## Crystals that contain hydrogen: bulk modulus, effective electron mass and elastic constant C44

We calculated the bulk modulus, effective electron mass and elastic constant C44 of 8 crystals that contain hydrogen with r2SCAN+rVV10, using VASP 6.6.1. The results are listed below.

```
crystal	bulk modulus (GPa)	electron mass (mₑ)	C44 (GPa)
CaH2O2 (P-3m1)	45.27	0.5	15
MgH2O2 (P-3m1)	64.23	0.4	34
LuHS (P4/nmm)	101.42	0.3	66
MnH2O2 (P-3m1)	63.31	0.4	29
LaHS (P4/nmm)	84.83	0.4	49
CdH2O2 (P-3m1)	58.22	0.3	23
GeH (P-3m1)	25.39	0.1	10
NiH2O2 (P-3m1)	77.87	1.6	41
```

Sorted by elastic constant C44, the crystals stand in exactly the same order as sorted by bulk modulus. The elastic constant C44 ranges from 10 GPa for GeH to 66 GPa for LuHS.